Overview of the Fermi velocity and net spin moment per atom of crystals that contain manganese

This table gives the Fermi velocity and net spin moment per atom of 8 crystals that contain manganese. All values were calculated with rSCAN using VASP.

```json
[
  {"crystal": "MnCo2Sb", "structure": "Heusler", "mean Fermi velocity (×10⁵ m/s)": 8.143, "net moment per atom (μB)": 1.50},
  {"crystal": "MnInCo2", "structure": "Heusler", "mean Fermi velocity (×10⁵ m/s)": 2.924, "net moment per atom (μB)": 1.43},
  {"crystal": "MnAu2", "structure": "I4/mmm", "mean Fermi velocity (×10⁵ m/s)": 8.673, "net moment per atom (μB)": 1.40},
  {"crystal": "MnCo2Pb", "structure": "Heusler", "mean Fermi velocity (×10⁵ m/s)": 4.290, "net moment per atom (μB)": 1.36},
  {"crystal": "MnCo2Sn", "structure": "Heusler", "mean Fermi velocity (×10⁵ m/s)": 5.159, "net moment per atom (μB)": 1.29},
  {"crystal": "ZrMnAlCo", "structure": "F-43m", "mean Fermi velocity (×10⁵ m/s)": 5.454, "net moment per atom (μB)": 1.25},
  {"crystal": "MnPd2Sb", "structure": "Heusler", "mean Fermi velocity (×10⁵ m/s)": 6.668, "net moment per atom (μB)": 1.12},
  {"crystal": "MnNi2Sb", "structure": "Heusler", "mean Fermi velocity (×10⁵ m/s)": 4.866, "net moment per atom (μB)": 1.07}
]
```

The smallest net spin moment per atom in this set is that of MnNi2Sb (1.07 μB), and the largest is that of MnCo2Sb (1.50 μB). The Fermi velocities show no clear dependence on the net spin moments per atom in this table. The 5 crystals that contain cobalt have a mean net spin moment per atom of 1.37 μB, compared with 1.20 μB for the others.